## Data brief: lattice parameter c and formation energy of crystals of space group Imm2 that contain rhodium

This brief records the lattice parameter c and formation energy calculated for 8 crystals of space group Imm2 that contain rhodium. All values came from PBEsol calculations run in the unnamed code.

```
crystal	c (Å)	formation energy (eV/atom)
NaLi2Lu3Rh3Sb3	6.5575	-0.74
Na2LiLu3Rh3Sb3	6.6197	-0.64
CrPd3Rh5	8.0615	0.00
PdRh7Mo	8.0742	-0.12
Pd3Rh5Mo	8.1098	-0.08
Pd3Rh5W	8.1121	-0.10
TaPd3Rh5	8.1509	-0.23
V2CrRh5	9.2058	-0.30
```

In this set, the formation energy did not follow the lattice parameter c in any clear way.